### Crystals with the half-Heusler structure that contain antimony and their Fermi velocity, degree of spin polarisation near the Fermi level, lattice parameter a and maximum atomic spin moment

Here we compare 7 crystals with the half-Heusler structure that contain antimony. For each, the table gives the Fermi velocity, degree of spin polarisation near the Fermi level, lattice parameter a and maximum atomic spin moment. These were calculated with r2SCAN, using the unnamed code.

| crystal | mean Fermi velocity (×10⁵ m/s) | degree of spin polarisation (%) | a (Å) | max. spin moment of an atom (μB) |
|---|---|---|---|---|
| DyNiSb | 0.3 | 97.28 | 6.325 | 4.914 |
| MnPtSb | 8.2 | 42.44 | 6.213 | 4.120 |
| MnPdSb | 8.6 | 35.66 | 6.206 | 4.187 |
| MnRhSb | 5.8 | 3.83 | 6.101 | 4.031 |
| MnCuSb | 6.3 | 3.46 | 6.091 | 4.245 |
| MnNiSb | 7.7 | 56.49 | 5.889 | 3.880 |
| FeNiSb | 2.4 | 73.36 | 5.843 | 3.292 |

The largest lattice parameter a in the table is that of DyNiSb. The smallest is that of FeNiSb. Crystals with a larger maximum atomic spin moment mostly have a larger lattice parameter a as well. This is a tendency, not a strict rule. MnCuSb and MnPtSb do not fit the tendency. MnCuSb has a larger maximum atomic spin moment (4.245 μB, against 4.120 μB for MnPtSb). Its lattice parameter a is smaller all the same (6.091 Å, against 6.213 Å). The series MnNiSb 5.889 Å, MnPdSb 6.206 Å, MnPtSb 6.213 Å replaces one element by the next one down its group. The lattice parameter a goes up every time.